## Crystals that contain germanium: mean nearest-neighbour distance and shear modulus

The calculations cover 11 crystals that contain germanium. They were run with PET-OMat-S in UPET. The table collects the resulting mean nearest-neighbour distance and shear modulus.

| crystal | structure | mean nearest-neighbour distance (Å) | shear modulus (GPa) |
|---|---|---|---|
| Mg3HgGe2Se8 | C2 | 2.47 | 15.1 |
| Ge2SnPbAs2P2 | Cm | 2.58 | 20.8 |
| Si3GeSn2 | P3m1 | 2.50 | 22.1 |
| BeCu2GeTe2Se2 | C2 | 2.39 | 27.7 |
| Ge3As4 | P-43m | 2.51 | 28.1 |
| Pd4SiGe3 | Pm | 2.50 | 44.3 |
| SrCoGe2O6 | C2/c | 1.87 | 44.9 |
| SiGe6C3 | Cm | 2.08 | 75.6 |
| PdIr3Si3Ge | Pm | 2.44 | 77.1 |
| HfTiSi2Ge2 | F222 | 2.64 | 84.3 |
| VMoSi2Ge2 | Aem2 | 2.62 | 124.8 |

HfTiSi2Ge2 has the largest mean nearest-neighbour distance here, 2.64 Å. SrCoGe2O6 has the smallest, 1.87 Å. The mean nearest-neighbour distance and the shear modulus show no clear relation in this table. For Mg3HgGe2Se8 and PdIr3Si3Ge, the mean nearest-neighbour distance nearly matches, at 2.47 Å and 2.44 Å. The shear modulus clearly does not, at 15.1 GPa and 77.1 GPa.